# Calculated lattice parameter a, band gap, formation energy and heat capacity at 300 K of crystals of space group Pm-3m that contain selenium

For 10 crystals of space group Pm-3m that contain selenium we ran PBEsol calculations in Quantum ESPRESSO 7.5. The table shows the resulting lattice parameter a, band gap, formation energy and heat capacity at 300 K.

```
crystal    a (Å)  band gap (eV)  formation energy (eV/atom)  isobaric heat capacity at 300 K (J/(K·mol of atoms))
SrPb3Se4  6.1279           0.30                     −0.9190                                                 25.55
Mg3PbSe4  5.6751           0.00                     −0.9747                                                 25.11
K8SeS3    7.3789           2.30                     −1.0834                                                 24.92
K8Se3S    7.5159           2.17                     −1.0841                                                 25.07
Sc4Se3S   5.3348           0.00                     −1.7448                                                 24.39
Y4Se3S    5.6337           0.00                     −1.9180                                                 24.54
La4PSe3   6.0054           0.00                     −1.9441                                                 24.65
Y4SeS3    5.5182           0.00                     −2.0661                                                 23.90
Ba4Se3S   6.5079           1.86                     −2.0687                                                 24.84
Sr4Se3S   6.1420           2.09                     −2.0998                                                 24.59
```

Among these crystals, SrPb3Se4 has the highest heat capacity at 300 K (25.55 J/(K·mol of atoms)) and Y4SeS3 the lowest (23.90 J/(K·mol of atoms)). If you compare pairs of crystals, the one with the higher heat capacity at 300 K mostly also has the higher formation energy. The tendency does not hold for Ba4Se3S and Sc4Se3S. The heat capacity at 300 K of Ba4Se3S is 24.84 J/(K·mol of atoms) and that of Sc4Se3S is 24.39 J/(K·mol of atoms), but the formation energy of Ba4Se3S (−2.0687 eV/atom) is lower than that of Sc4Se3S (−1.7448 eV/atom).